## The density and volume per atom of crystals of space group I4/mmm that contain ruthenium from calculation

Calculations with the unnamed code at the r2SCAN level supply the density and volume per atom of the 7 crystals of space group I4/mmm that contain ruthenium assembled in the table. Mean atomic masses are included for reference and follow from the formulas rather than from any calculation.

```
crystal        density (g/cm³)  volume per atom (Å³)  mean atomic mass (u)
TiTa2RuPb4O12            9.877                  12.9                    77
Ru2Ge3                   9.593                  14.5                    84
HfRu2Si2                 9.463                  15.3                    87
Al4CoRu                  4.701                  15.8                    45
YRu2Ge2                  8.214                  17.6                    87
LaRu2Ge2                 8.582                  18.8                    97
SrRu2As2                 7.351                  19.9                    88
```

At one end of the range of volumes per atom stands SrRu2As2 with 19.9 Å³, at the other TiTa2RuPb4O12 with 12.9 Å³. In most of these crystals a higher density is matched by a smaller volume per atom, although this holds as a tendency rather than a rule. A counterexample is provided by LaRu2Ge2, whose density is higher than that of Al4CoRu (8.582 g/cm³ against 4.701 g/cm³) while its volume per atom is larger (18.8 Å³ against 15.8 Å³). The larger volume per atom of LaRu2Ge2 is more than offset by the heavier atoms it contains, with a mean mass of 97 u compared with 45 u for Al4CoRu, and this is why LaRu2Ge2 is the denser of the two.